## Results for films with (10-11) faces: electron affinity and surface energy

The following table holds calculated values of the electron affinity and surface energy for 7 films with (10-11) faces. The calculations were done with PBE in GPAW.

| crystal | crystal structure | film | electron affinity (eV) | surface energy (J/m²) |
|---|---|---|---|---|
| TiO2(10-11) | P3_121 | 3.9 Å | 4.8 | 0.53 |
| In2O3(10-11) | R-3c | 4.6 Å | 4.8 | 1.03 |
| CaZn2As2(10-11) | P-3m1 | 9.7 Å | 3.9 | 0.70 |
| BaAg2S2(10-11) | P-3m1 | 13.5 Å | 3.9 | 0.50 |
| BaMg2Sb2(10-11) | P-3m1 | 11.2 Å | 3.8 | 0.64 |
| CaZn2Sb2(10-11) | P-3m1 | 13.8 Å | 3.6 | 0.34 |
| K3P(10-11) | P6_3/mmc | 8.9 Å | 2.1 | 0.24 |

A tendency can be seen for the electron affinity to be larger where the surface energy is higher. This does not hold for CaZn2As2(10-11) and TiO2(10-11). The surface energy of CaZn2As2(10-11) is higher (0.70 J/m² against 0.53 J/m²), but its electron affinity is smaller, at 3.9 eV against 4.8 eV. The surface energy ranges from 0.24 J/m² for K3P(10-11) to 1.03 J/m² for In2O3(10-11).